The distance to the site's neighbours and change in volume per atom of point defects in crystals that contain sulfur, as calculated

For 7 point defects in crystals that contain sulfur, I calculated the distance to the site's neighbours and change in volume per atom with PBE in the unnamed plane-wave code, and the results are in the table below.

| crystal | crystal structure | defect | mean distance to neighbours (Å) | change in volume (%) |
|---|---|---|---|---|
| CdHgS2 | R3m | Li-doped, cell of 28 atoms | 2.46 | -2.067 |
| CdHgTeS | R3m | P-doped, cell of 28 atoms | 2.51 | -0.623 |
| Cd6Te2SeS3 | P31m | As-doped, cell of 36 atoms | 2.61 | 0.450 |
| AlCuSeS | Cm | Sb-doped, −2.25% biaxial strain in the (11-20) plane, cell of 36 atoms | 2.58 | 0.567 |
| KIn2AgS4 | I-4 | 6.25% Cl | 2.82 | 0.935 |
| Zr2Sn2SeS7 | Cm | Cl-doped, cell of 24 atoms | 2.83 | 1.647 |
| Zr2TeSO2 | P2_1 | N-doped, cell of 24 atoms | 1.99 | 2.110 |

N-doped Zr2TeSO2 has the largest change in volume per atom in the table, at 2.110 %, and Li-doped CdHgS2 the smallest, at -2.067 %. No clear link shows up between the change in volume per atom and the distance to the site's neighbours in this set.